Computed formation energy and Young's modulus for a set of crystals of four elements

Calculations with PBEsol in VASP 6.6.1 provided the formation energy and Young's modulus of 10 crystals of four elements, which are presented in the following table. Whether all of these crystals can actually be made is not shown by calculations of this kind, and some of them exist only on paper.

| crystal | formation energy (eV/atom) | Young's modulus (GPa) |
|---|---|---|
| Al3GaSb3As (R3m) | −0.1597 | 80 |
| NiCuSe2S2 (P2/m) | −0.2144 | 86 |
| AlCd2AgTe4 (I-42m) | −0.3358 | 42 |
| LiSiBSe4 (I-4) | −0.4953 | 49 |
| Cd4TeSeS2 (P3m1) | −0.5123 | 40 |
| TaWMo2Si8 (Cmm2) | −0.5314 | 397 |
| CsSnICl2 (P4/mmm) | −1.3378 | 25 |
| Cs2CdPbBr6 (P4/mmm) | −1.3806 | 26 |
| SiGeSn2O8 (Cmmm) | −1.9521 | 298 |
| Na2TaNbO6 (P4/m) | −2.6608 | 264 |

With a Young's modulus of 397 GPa, TaWMo2Si8 stands at the top of the set. CsSnICl2 stands at the bottom, with 25 GPa. The data do not indicate a systematic dependence of the formation energy on the Young's modulus. Crystals that contain silicon, 3 in number, show a mean Young's modulus of 248 GPa, while the others show 80 GPa.